Crystals that contain manganese: degree of spin polarisation near the Fermi level, maximum atomic spin moment and density of states near the Fermi level

For 8 crystals that contain manganese, the table reports the degree of spin polarisation near the Fermi level, maximum atomic spin moment and density of states near the Fermi level, computed at the WC level in FLEUR. All calculations start from structures previously relaxed with PBEsol. The column of mean atomic mass is computed from composition, not from the calculations.

| crystal | degree of spin polarisation (%) | mean atomic mass (u) | max. spin moment of an atom (μB) | DOS within 0.2 eV of the Fermi level (states/eV per atom) |
|---|---|---|---|---|
| Mn2ZnNi4Ge (C2/m) | 4.0 | 60 | 3.1 | 0.48 |
| MnTe (zinc blende) | 57.0 | 91 | 4.3 | 0.61 |
| MnCr3Se4 (P2/m) | 19.1 | 66 | 3.7 | 0.62 |
| Mn3SnC (Pm-3m) | 39.3 | 59 | 1.0 | 0.73 |
| LaMn2Ag3 (P6/mmm) | 41.7 | 95 | 3.5 | 0.82 |
| Mn3Zn2Au (Cmmm) | 57.4 | 82 | 3.3 | 0.86 |
| MnFe2 (Fmmm) | 42.7 | 56 | 2.1 | 1.16 |
| MnFeCo3Ni3 (P4mm) | 4.4 | 58 | 2.6 | 1.23 |

Of the crystals listed, MnTe has the largest maximum atomic spin moment (4.3 μB) and Mn3SnC the smallest (1.0 μB). Crystals with a larger maximum atomic spin moment tend to have a higher mean atomic mass as well, although the relation is not strict. The tendency does not hold for MnTe and LaMn2Ag3. Although the maximum atomic spin moment of MnTe is larger (4.3 μB compared with 3.5 μB), its mean atomic mass, 91 u, is lower than that of LaMn2Ag3, 95 u.